The data set covers 9 fluorine vacancies in crystals that contain fluorine. For each crystal it gives defect formation energy and outward shift of the neighbours, calculated with r2SCAN using VASP.

| crystal | crystal structure | defect | defect formation energy (eV) | mean outward shift of neighbours (Å) |
|---|---|---|---|---|
| CaCrF4 | I4/mcm | F vacancy, cell of 23 atoms | 6.10 | −0.130 |
| AgHF2 | R-3m | F vacancy, cell of 31 atoms | 4.23 | −0.100 |
| PdF3 | R-3c | F vacancy, cell of 31 atoms | 0.75 | −0.091 |
| K2GeF6 | P-3m1 | F vacancy, cell of 26 atoms | 5.31 | −0.086 |
| Sc3C2F | P-3m1 | F vacancy, cell of 23 atoms | 6.15 | 0.006 |
| BaClF | P4/nmm | F vacancy, cell of 23 atoms | 6.71 | 0.024 |
| RbNaF2 | R-3m | F vacancy, cell of 27 atoms | 6.67 | 0.100 |
| Y2PF3 | Cmmm | F vacancy (site 1 of 2), cell of 23 atoms | 6.27 | 0.125 |
| Mg3CdF8 | P2/m | F vacancy (site 4 of 4), cell of 23 atoms | 7.04 | 0.210 |

The defect formation energies mostly follow the outward shifts of the neighbours. A crystal with a larger outward shift of the neighbours usually has a higher defect formation energy. The F vacancy in PdF3 and the F vacancy in CaCrF4 are one exception to this. The outward shift of the neighbours of the F vacancy in PdF3 is larger (−0.091 Å against −0.130 Å). Its defect formation energy is lower (0.75 eV against 6.10 eV). A further case runs against the tendency. For the F vacancy in Y2PF3, the outward shift of the neighbours is 0.125 Å, and for the F vacancy in BaClF it is 0.024 Å. The defect formation energy of the F vacancy in Y2PF3 is lower, at 6.27 eV compared to 6.71 eV for the F vacancy in BaClF. The outward shift of the neighbours ranges from −0.130 Å for the F vacancy in CaCrF4 to 0.210 Å for the F vacancy in Mg3CdF8.

All defects are neutral. Their energies refer to atoms exchanged with the pure elements.